Longitudinal speed of sound, Debye temperature, Young's modulus and bulk modulus of crystals that contain oxygen

Listed below are longitudinal speed of sound, Debye temperature, Young's modulus and bulk modulus of 9 crystals that contain oxygen. Every value was calculated with MACE-MPA-0 using MACE.

| crystal | longitudinal speed of sound (km/s) | elastic Debye temperature (K) | Young's modulus (GPa) | bulk modulus (GPa) |
|---|---|---|---|---|
| TiSiO4 (I4_1md) | 10.191 | 915 | 354 | 244 |
| ZrHfGeSnO8 (Pmmm) | 6.782 | 527 | 231 | 190 |
| LaY7H8O8 (P4mm) | 6.474 | 525 | 167 | 113 |
| SnSiO3 (cubic perovskite) | 6.575 | 488 | 170 | 185 |
| LuScSiGeO7 (P1) | 6.624 | 487 | 157 | 145 |
| ZrHfSiSnO8 (Pmm2) | 6.688 | 443 | 155 | 195 |
| TiPbSeO2 (P4/mmm) | 4.774 | 341 | 129 | 99 |
| MgCu3O4 (P3m1) | 5.599 | 308 | 61 | 127 |
| CaZnCd2O4 (P-42m) | 4.764 | 268 | 57 | 89 |

On the whole, the crystals with a higher Young's modulus are also those with a higher Debye temperature, with some exceptions. Compare SnSiO3 with LaY7H8O8: SnSiO3 has the higher Young's modulus, 170 GPa against 167 GPa, and still its Debye temperature (488 K) is lower than that of LaY7H8O8 (525 K). For the 4 crystals that contain silicon, the mean Young's modulus comes to 209 GPa. The other crystals give a mean of 129 GPa.